Here are 9 crystals that contain tin with their minimum direct gaps, calculated with HSE06@PBE using GPAW 26.7.0. The crystal structures were relaxed with PBE before these calculations. Unlike the other columns, the mean atomic mass is simply worked out from the formula.

```
crystal	mean atomic mass (u)	minimum direct gap (eV)
Sr2ZrSnO6 (P4/m)	48.12	5.4
K2Si2Sn2O7 (P-3m1)	37.21	4.1
Zn4SiGeSn2O12 (R3)	39.58	3.3
Ge3Sn3N8 (P-6)	49.01	1.7
Cs2SnPbI6 (P4/m)	135.31	1.5
Cs2SnPbI6 (P4/mmm)	135.31	1.3
HfSnS4 (Imma)	70.91	1.1
ZnSnAsP (I2_12_12_1)	72.50	0.8
Ge2SnSe3 (Cm)	83.48	0.2
```

Broadly speaking, a crystal with a larger minimum direct gap has a lower mean atomic mass, but the pattern is not strict. Cs2SnPbI6 (P4/m) and ZnSnAsP go the other way. The minimum direct gap is 1.5 eV for Cs2SnPbI6 (P4/m) and 0.8 eV for ZnSnAsP, so larger for Cs2SnPbI6 (P4/m), but the mean atomic mass of Cs2SnPbI6 (P4/m) is higher, 135.31 u against 72.50 u. Looking at minimum direct gap, Sr2ZrSnO6 comes out highest at 5.4 eV and Ge2SnSe3 lowest at 0.2 eV.